Calculated lattice parameter a and formation energy of crystals of space group R3m that contain tellurium

For this part of the work we calculated the lattice parameter a and formation energy of 11 crystals of space group R3m that contain tellurium, using rev-vdW-DF2 as implemented in Quantum ESPRESSO, and the results are collected in the table below. Unlike the other columns, the mean atomic mass was not calculated but taken from the formula of each crystal.

```
crystal,a (Å),mean atomic mass (u),formation energy (eV/atom)
InGeBiTe4,4.2961,129.55,-0.183
Ge2BiSbTe5,4.2606,123.78,-0.124
GaGe2BiTe5,4.1898,118.00,-0.139
SnSb2Te2Se2,4.2345,110.77,-0.241
In2TeSe,4.2138,109.05,-0.377
ScGaGe2Te5,4.0956,99.77,-0.424
Sc2GeTe4,4.0766,96.13,-0.882
CdSiTe2Se,3.8363,94.93,-0.085
Sc2GeTe3Se,3.8733,89.19,-0.422
Ga2TeSe,3.9606,86.50,-0.416
Al2TeSe,3.9376,65.13,-0.534
```

There is a general tendency for the mean atomic mass to be higher where the lattice parameter a is larger, even if not every crystal follows it. This tendency does not hold everywhere. Ga2TeSe has a larger lattice parameter a than CdSiTe2Se (3.9606 Å against 3.8363 Å), yet its mean atomic mass of 86.50 u is lower than the 94.93 u of CdSiTe2Se.